The table holds calculated densities of states near the Fermi level. It covers 13 crystals of three elements. The method is PBE, and the program is FLEUR. The input structures had been relaxed with PBEsol. Mean atomic masses were not calculated by the method. They are taken from the formula.

| crystal | structure | DOS within 0.2 eV of the Fermi level (states/eV per atom) | mean atomic mass (u) |
|---|---|---|---|
| ZnAgPt6 | P4/mmm | 0.771 | 168 |
| CuAuSn | I4/mmm | 0.300 | 126 |
| NaYBi | I4/mmm | 0.623 | 107 |
| Ti2Ru3W | P4/mmm | 0.639 | 97 |
| InNiAg | P3m1 | 0.492 | 94 |
| GaIn3Se4 | Cmmm | 0.387 | 91 |
| LaRu2Si2 | I4/mmm | 0.435 | 79 |
| TiPdGe | P-62m | 0.480 | 76 |
| Zr2V3Mn | R-3m | 1.171 | 65 |
| YNi4Cu | Cmmm | 0.922 | 65 |
| HfCr2N3 | I4/mmm | 0.364 | 54 |
| SrMoO3 | cubic perovskite | 0.356 | 46 |
| CoRuB2 | P2_1/m | 0.863 | 45 |

The density of states near the Fermi level ranges from 0.300 states/eV per atom for CuAuSn to 1.171 states/eV per atom for Zr2V3Mn. No clear trend links density of states near the Fermi level and mean atomic mass in these data.